# Calculated outward shift of the neighbours and maximum shift of a host atom of point defects in crystals that contain aluminium

In the table below, 10 point defects in crystals that contain aluminium are listed together with their outward shift of the neighbours and maximum shift of a host atom, which were calculated with LDA using VASP.

```
crystal,crystal structure,defect,mean outward shift of neighbours (Å),max. shift of a host atom (Å)
Al3Sb2As,Imm2,"Sb-on-As antisite, cell of 30 atoms",0.15,0.160
TiTaAl4,Amm2,"Ta vacancy, cell of 35 atoms",-0.03,0.074
Al4GaCuO8,F-43m,"O vacancy (next to 3 Al and 1 Ga), cell of 27 atoms",-0.03,0.379
Al3Rh2Ir,Cmmm,"Rh-on-Al antisite (next to 2 Ir and 6 Rh), cell of 24 atoms",0.06,0.068
ScAlO3,R-3,"O vacancy, cell of 39 atoms",-0.01,0.049
Al2O3,C2/m,"O vacancy (site 1 of 3), cell of 29 atoms",-0.06,0.217
AlGaB2N4,P3m1,"B-on-Ga antisite, cell of 32 atoms",-0.23,0.312
AlGa3Sb4,Pmm2,"Al vacancy, cell of 31 atoms",-0.40,0.409
Al2In3AsP4,R3m,"In vacancy (next to 1 As and 3 P), cell of 29 atoms",-0.40,0.590
Sc7AlN8,Cmmm,"Al-on-Sc antisite (site 3 of 3), cell of 32 atoms",-0.07,0.090
```

Crystals with a larger outward shift of the neighbours mostly have a smaller maximum shift of a host atom. This does not hold for the O vacancy in Al4GaCuO8 and the Al-on-Sc antisite in Sc7AlN8. The outward shift of the neighbours of the O vacancy in Al4GaCuO8 is larger (-0.03 Å against -0.07 Å), but its maximum shift of a host atom is larger (0.379 Å against 0.090 Å).